Outward shift of the neighbours, defect formation energy, maximum gap near the Fermi level and maximum shift of a host atom for a set of gallium vacancies

The table lists the outward shift of the neighbours, defect formation energy, maximum gap near the Fermi level and maximum shift of a host atom of 10 gallium vacancies, calculated with PBEsol in VASP.

\begin{tabular}{lrrrrrr}
\hline
crystal & crystal structure & defect & mean outward shift of neighbours (Å) & defect formation energy (eV) & max. gap near the Fermi level (eV) & max. shift of a host atom (Å) \\
\hline
Al3GaSbAs3 & R3m & Ga vacancy, cell of 31 atoms & -0.300 & 2.95 & 0.461 & 0.719 \\
Ga2AsP & R3m & Ga vacancy (next to 4 P), cell of 31 atoms & -0.125 & 3.91 & 0.843 & 0.225 \\
Ga3AsP2 & I-4m2 & Ga vacancy (next to 2 As and 2 P), cell of 29 atoms & -0.300 & 3.66 & 1.054 & 0.446 \\
GaP & wurtzite & Ga vacancy, cell of 35 atoms & -0.184 & 4.20 & 1.138 & 0.235 \\
GaAl3As4 & Cm & Ga vacancy, cell of 31 atoms & -0.242 & 3.71 & 1.141 & 0.267 \\
Ga2InP3 & Imm2 & Ga vacancy, cell of 29 atoms & -0.219 & 4.31 & 1.148 & 0.286 \\
AlGa5P6 & Pm & Ga vacancy (site 5 of 5), cell of 23 atoms & -0.114 & 4.14 & 1.211 & 0.163 \\
GaAlP2 & Cm & Ga vacancy (site 2 of 2), cell of 31 atoms & -0.167 & 4.65 & 1.250 & 0.209 \\
GaCuO2 & R-3m & Ga vacancy, cell of 27 atoms & 0.192 & 6.21 & 1.418 & 0.193 \\
AlGaCu2O4 & P-3m1 & Ga vacancy, cell of 31 atoms & 0.110 & 6.77 & 1.501 & 0.128 \\
\hline
\end{tabular}

The outward shift of the neighbours tends to decrease as the maximum shift of a host atom increases: crystals whose maximum shift of a host atom is larger mostly have a smaller outward shift of the neighbours. The Ga vacancy in Ga2AsP and the Ga vacancy in GaAlP2 do not follow this trend. The Ga vacancy in Ga2AsP has the larger maximum shift of a host atom (0.225 Å against 0.209 Å), but its outward shift of the neighbours is larger (-0.125 Å against -0.167 Å). For the 4 crystals that contain arsenic, the mean outward shift of the neighbours is -0.242 Å. For the remaining crystals it is -0.064 Å. Defect energies are for the neutral charge state and for exchange of atoms with the elements in their pure form.